For 15 crystals that contain bismuth, this entry gives density and mean nearest-neighbour distance as obtained from SevenNet-0 calculations in SevenNet. The column of mean atomic masses is taken from the formulas and not from the calculations.

```
crystal,density (g/cm³),mean nearest-neighbour distance (Å),mean atomic mass (u)
NiBiO3 (R-3c),9.198,2.0446,63.1
TaBiO4 (Cmmm),8.620,2.0608,75.7
Sn3Bi2 (Pn-3m),6.479,3.1819,154.8
Sr2CuBiO6 (Fm-3m),6.585,2.1698,54.4
NaBiSeS (R3m),5.484,2.9186,85.8
Ca2TiBiO6 (Fm-3m),5.149,2.1620,43.3
NaTl2Bi (Heusler),8.427,3.4483,160.2
Li2Pt4BiAsO8 (P4mm),9.451,1.9934,75.4
Ti2RuBiO6 (R3),7.143,2.0319,50.2
LiPd2Bi (Pm-3m),10.085,2.7110,107.2
VFeBi (half-Heusler),9.906,2.5808,105.3
GaBiO3 (R32),8.187,2.0993,65.3
Cd2Bi (P6_3/mmc),8.831,3.0936,144.6
Bi2SO2 (I4/mmm),8.839,2.5089,96.4
Sc3BiSe2O4 (Amm2),5.849,2.3052,56.6
```

NaTl2Bi shows the largest mean nearest-neighbour distance in the table (3.4483 Å), while Li2Pt4BiAsO8 shows the smallest (1.9934 Å). A larger mean nearest-neighbour distance goes, on the whole, with a higher mean atomic mass. Compared with Li2Pt4BiAsO8, Ca2TiBiO6 has a larger mean nearest-neighbour distance, 2.1620 Å against 1.9934 Å. Even so, its mean atomic mass of 43.3 u is lower than that of Li2Pt4BiAsO8, 75.4 u. Another exception is formed by Sc3BiSe2O4 and TaBiO4, since Sc3BiSe2O4 combines the larger mean nearest-neighbour distance (2.3052 Å, versus 2.0608 Å for TaBiO4) with a mean atomic mass that is lower (56.6 u, versus 75.7 u).